Calculated effective hole mass and band gap of sheets that contain sulfur

For 11 sheets that contain sulfur, the table lists effective hole mass and band gap as calculated at the r2SCAN+D3(BJ) level in VASP.

| crystal | form | hole mass (mₑ) | band gap (eV) |
|---|---|---|---|
| InS | 2 layers | 4.88 | 1.866 |
| SnS2 | 5 layers | 2.68 | 1.853 |
| Cu2SO4 | 2 layers | 2.19 | 1.933 |
| Mo4Se5S3 | 2 layers | 1.25 | 1.246 |
| WSeS | 4 layers | 0.68 | 1.099 |
| WMo2Se3S3 | single layer | 0.53 | 1.710 |
| Sb4Te2Se3S | single layer | 0.51 | 0.974 |
| Sn4Se5S3 | single layer | 0.43 | 1.176 |
| SiSeS | 3 layers | 0.40 | 0.582 |
| Hf2Se3S | 3 layers | 0.21 | 0.877 |
| Ga2TeS | 2 layers | 0.19 | 0.816 |

On the whole, the band gap rises with the effective hole mass, though not for every pair. InS goes against this. Its effective hole mass is larger than that of Cu2SO4 (4.88 mₑ against 2.19 mₑ), yet its band gap is smaller (1.866 eV against 1.933 eV). The band gap is largest for Cu2SO4 and smallest for SiSeS. The 7 crystals that contain selenium have a mean band gap of 1.095 eV, against 1.617 eV for the others.